For 10 point defects in crystals that contain cobalt, the distance to the site's neighbours and change in volume per atom were calculated with EAM using LAMMPS, and the results are collected in the table below.

| crystal | crystal structure | defect | mean distance to neighbours (Å) | change in volume (%) |
|---|---|---|---|---|
| Fe7Co | Im-3m | Au-doped, cell of 32 atoms | 2.522 | 0.938 |
| FeCoPt2 | Cmmm | 12.5% Ni | 2.625 | −0.116 |
| Co3Ni3Pt2 | P-4m2 | 16.7% Cu, +0.8% biaxial strain in the (001) plane | 2.551 | 0.138 |
| Co | hcp | 6.25% Ag, −1.2% biaxial strain in the (0001) plane | 2.532 | 2.035 |
| Co5PdPt4 | P4/mmm | 12.5% Au | 2.656 | 0.814 |
| CoNiCu2 | Cm | 25% Pt | 2.544 | 0.508 |
| CoCu3 | Cmcm | 16.7% Au | 2.613 | 5.338 |
| Co3Pd | P-6m2 | 25% Pt | 2.613 | −0.641 |
| CoCu4 | C2/m | 4.17% Ni | 2.541 | −0.269 |
| CoNiCu | P3m1 | 25% Fe | 2.516 | 0.539 |

The largest distance to the site's neighbours in the table belongs to Co5PdPt4 with 12.5% Au, at 2.656 Å, and the smallest to CoNiCu with 25% Fe, at 2.516 Å. No clear trend links the change in volume per atom to the distance to the site's neighbours across this set. Averaged over the 3 crystals that contain platinum, the distance to the site's neighbours is 2.611 Å. The remaining crystals average 2.554 Å.